Calculated volume per atom and net spin moment per atom for crystals that contain lutetium

The table below lists the volume per atom and net spin moment per atom of 14 crystals that contain lutetium, all calculated with PBE in VASP.

\begin{tabular}{lrrr}
\hline
crystal & structure & volume per atom (Å³) & net moment per atom (μB) \\
\hline
LuIn4Co & P2/m & 22.83 & 0.00 \\
Lu5Ni2Sb & I4/mcm & 22.75 & 0.00 \\
Lu6AlCo2 & Immm & 22.64 & 0.00 \\
Lu2VAl8 & P4/mmm & 18.33 & 0.02 \\
LuAlCo & Amm2 & 16.72 & 0.09 \\
LuCr5Al7 & Imm2 & 14.94 & 0.00 \\
LuFe4Ge2 & Pnnm & 14.47 & 1.15 \\
LuFe6Ge6 & P6/mmm & 13.92 & 0.00 \\
LuCo4Ni & P-6m2 & 13.39 & 0.99 \\
Lu2FeB2C2 & Ibam & 13.29 & 0.00 \\
LuFe2C & P6\_222 & 12.49 & 0.65 \\
LuCr2Fe10 & Immm & 12.43 & 1.31 \\
LuFe10P2 & P4/nmm & 12.09 & 1.51 \\
Lu2Fe3Co4B3 & P6/mmm & 11.55 & 0.59 \\
\hline
\end{tabular}

On the whole, volume per atom goes down as net spin moment per atom goes up: where the net spin moment per atom is larger, the volume per atom tends to be smaller. LuAlCo and Lu2FeB2C2 go against this. LuAlCo has the larger net spin moment per atom of the two (0.09 μB against 0.00 μB), yet its volume per atom is larger: 16.72 Å³ against 13.29 Å³.

The same thing happens with Lu2VAl8 and LuFe6Ge6. With 0.02 μB, Lu2VAl8 has the larger net spin moment per atom (against 0.00 μB for LuFe6Ge6), but its volume per atom is larger: 18.33 Å³ against 13.92 Å³. The volume per atom runs from 11.55 Å³ for Lu2Fe3Co4B3 up to 22.83 Å³ for LuIn4Co. For the 7 crystals that contain iron, the volume per atom averages 12.89 Å³. The others average 18.80 Å³.